# Effective electron mass, effective hole mass and minimum direct gap of crystals that contain phosphorus, calculated values

I computed the effective electron mass, effective hole mass and minimum direct gap for 15 crystals that contain phosphorus with LDA, using FLEUR, and collect the results in the following table. The geometries come from a prior relaxation with PBEsol. The column of mean atomic mass needs no calculation, since the formula determines it.

| crystal | structure | electron mass (mₑ) | hole mass (mₑ) | minimum direct gap (eV) | mean atomic mass (u) |
|---|---|---|---|---|---|
| Al4As3P | Amm2 | 0.30 | 0.2 | 1.31 | 45 |
| AlIn2AsP2 | I-4m2 | 0.07 | 0.1 | 0.73 | 66 |
| Sr2PBr | R-3m | 0.43 | 0.6 | 1.44 | 72 |
| Mg3PH3 | Pm-3m | 0.27 | 0.7 | 2.32 | 15 |
| NaLaMg4P4 | P2/m | 0.42 | 0.4 | 0.92 | 38 |
| ZrCoP | half-Heusler | 2.53 | 1.2 | 2.01 | 60 |
| SrZn2P2 | P-3m1 | 0.32 | 0.2 | 0.79 | 56 |
| Al2AsP | R3m | 0.32 | 0.3 | 2.09 | 40 |
| Na3P | P6_3/mmc | 0.07 | 0.2 | 0.36 | 25 |
| CaLiP | P-62m | 0.35 | 0.3 | 1.23 | 26 |
| AlP | wurtzite | 0.32 | 0.4 | 2.26 | 29 |
| AlGa3SbP3 | R3m | 0.12 | 0.2 | 0.41 | 56 |
| Li4PH | I4_1/a | 0.33 | 1.3 | 1.57 | 10 |
| Al3As2P | P3m1 | 0.32 | 0.3 | 2.01 | 44 |
| BaMg2P2 | P-3m1 | 0.38 | 0.3 | 1.67 | 50 |

In most cases, the crystal with the larger minimum direct gap also has the larger effective hole mass. I note an exception in Al2AsP and Sr2PBr: Al2AsP has the larger minimum direct gap (2.09 eV, against 1.44 eV for Sr2PBr), while its effective hole mass of 0.3 mₑ is smaller than the 0.6 mₑ of Sr2PBr. The minimum direct gap is largest for Mg3PH3, with 2.32 eV, and smallest for Na3P, with 0.36 eV.